The following table gives outward shift of the neighbours, maximum shift of a host atom and maximum gap near the Fermi level for 12 oxygen vacancies in crystals that contain oxygen, as calculated by the unnamed code at the rVV10 level.

| crystal | crystal structure | defect | mean outward shift of neighbours (Å) | max. shift of a host atom (Å) | max. gap near the Fermi level (eV) |
|---|---|---|---|---|---|
| MgH2O2 | P-3m1 | O vacancy, cell of 44 atoms | -0.934 | 0.934 | 4.301 |
| CrO3 | Ama2 | O vacancy (site 3 of 3), cell of 31 atoms | -0.472 | 1.890 | 1.061 |
| Bi2SeO5 | Aem2 | O vacancy (site 1 of 6), cell of 31 atoms | -0.316 | 0.986 | 1.306 |
| Cu2SO4 | Fddd | O vacancy, cell of 27 atoms | -0.285 | 0.288 | 1.080 |
| HgO | Pnma | O vacancy, cell of 31 atoms | -0.281 | 0.386 | 1.220 |
| PbO | Pbcm | O vacancy, cell of 31 atoms | -0.059 | 0.267 | 0.977 |
| GeSnO2 | P4/nmm | O vacancy (next to 4 Ge), cell of 31 atoms | -0.004 | 0.049 | 0.419 |
| MoO3 | P2_1/m | O vacancy (site 2 of 3), cell of 31 atoms | 0.009 | 0.200 | 1.038 |
| MgGeSn2O4 | Pm | O vacancy (next to 1 Ge, 2 Mg and 1 Sn), cell of 31 atoms | 0.056 | 0.228 | 0.519 |
| Sn2O3 | C2/m | O vacancy (site 1 of 3), cell of 29 atoms | 0.083 | 0.400 | 0.676 |
| SnPbO2 | I-4m2 | O vacancy (site 3 of 4), cell of 31 atoms | 0.154 | 0.310 | 0.429 |
| WMoO6 | Pm | O vacancy (site 6 of 6), cell of 31 atoms | 0.487 | 0.514 | 0.792 |

Maximum gap near the Fermi level and outward shift of the neighbours tend to move in opposite directions across the table. One exception: maximum gap near the Fermi level is 0.792 eV for the O vacancy in WMoO6 and 0.419 eV for the O vacancy in GeSnO2, while outward shift of the neighbours is 0.487 Å for the O vacancy in WMoO6 and -0.004 Å for the O vacancy in GeSnO2, so the outward shift of the neighbours of the O vacancy in WMoO6 is larger despite its larger maximum gap near the Fermi level.